Included here are 9 films that contain sulfur, each with its ionisation energy, band gap and electron affinity. The calculations were carried out in CP2K 2026.2 at the LDA level. The crystal structures had been relaxed beforehand with r2SCAN, not with the method used for these calculations.

```
crystal           crystal structure    film  ionisation energy (eV)  band gap (eV)  electron affinity (eV)
Mg3Se2S(11-20)                 P3m1   8.3 Å                   6.356          2.679                   3.676
CdAg2SiS4(100)                I-42m  11.0 Å                   6.224          1.026                   5.197
Na3SbS4(001)                  I-43m  14.2 Å                   6.194          1.873                   4.321
ScTlS2(11-20)              P6_3/mmc   3.7 Å                   5.964          2.422                   3.542
Zn2CdSeS2(100)                I-4m2   4.0 Å                   5.919          2.202                   3.717
ZnCd2Se2S(100)                I-4m2   4.2 Å                   5.847          1.963                   3.884
CuInS2(110)                   I-42d   3.9 Å                   5.662          1.450                   4.212
Ga4CdAs4S(11-20)                R3m   6.0 Å                   5.278          0.569                   4.709
La2SO2(10-11)                 P-3m1  12.4 Å                   5.015          2.696                   2.319
```

Of the crystals listed, Ga4CdAs4S(11-20) has the smallest band gap (0.569 eV) and La2SO2(10-11) the largest (2.696 eV). As a rule, though not without exception, a larger electron affinity is accompanied by a smaller band gap in this set. Mg3Se2S(11-20) and ScTlS2(11-20) go against this tendency. The electron affinity of Mg3Se2S(11-20) is larger (3.676 eV compared with 3.542 eV), but its band gap, at 2.679 eV, is larger than the 2.422 eV of ScTlS2(11-20). The mean band gap is 1.440 eV for the 4 crystals that contain cadmium and 2.224 eV for those that do not.